### Screening of crystals that contain scandium by volume per atom, band gap and density

Using VASP with AM05, we computed the volume per atom, band gap and density for a set of 10 crystals that contain scandium, listed in the table that follows.

```
crystal,volume per atom (Å³),band gap (eV),density (g/cm³)
ScAuSi (P-6m2),17.170,0.00,8.704
Sc2GaInN4 (Cmmm),11.165,0.63,6.144
ScCo (CsCl type),14.525,0.00,5.939
LaScO3 (cubic perovskite),13.116,2.77,5.871
Sc3CoCu2 (P-3m1),15.899,0.00,5.586
Sc3Al3Ga2Ru (P-62m),17.283,0.00,4.872
Sc2GaC2 (I4/mmm),13.416,0.00,4.546
Sc3AlN4 (Pmmm),10.542,0.17,4.290
Sc3Al2N5 (R-3m),10.036,0.36,4.283
ScAlO3 (R3c),9.773,4.71,4.076
```

On the whole, the volume per atom and the band gap run against each other: where the volume per atom is larger, the band gap tends to be smaller. Not every crystal fits, though. LaScO3 has a volume per atom of 13.116 Å³ against 10.542 Å³ for Sc3AlN4, but its band gap, at 2.77 eV, is larger than the 0.17 eV of Sc3AlN4.